**Numerical results for crystals that contain oxygen: effective hole mass and volume per atom**

This table contains 7 crystals that contain oxygen. For each, the effective hole mass and volume per atom were calculated with LDA in SIESTA.

| crystal | hole mass (mₑ) | volume per atom (Å³) |
|---|---|---|
| Ag8SO3 (F-43m) | 0.43 | 18.7 |
| ScTaSn2O6 (Pmm2) | 0.45 | 13.1 |
| Mg2ZnCdS3O (Pm) | 0.59 | 19.2 |
| GeSb2O6 (P-31m) | 0.69 | 13.0 |
| Cs3TaNb2O9 (P4mm) | 1.55 | 16.9 |
| Li2O (Pn-3m) | 2.15 | 11.7 |
| Ga3In3WO12 (R3) | 4.54 | 11.1 |

Ordering the crystals by effective hole mass shows that the volume per atom is generally smaller where the effective hole mass is larger. Compared with Ag8SO3, Mg2ZnCdS3O has a larger effective hole mass (0.59 mₑ against 0.43 mₑ) but a volume per atom that is larger (19.2 Å³ against 18.7 Å³). This pair runs against the tendency. The volume per atom is largest for Mg2ZnCdS3O, at 19.2 Å³, and smallest for Ga3In3WO12, at 11.1 Å³. Calculations of this kind do not show whether all of these crystals can be made. Some exist only on paper.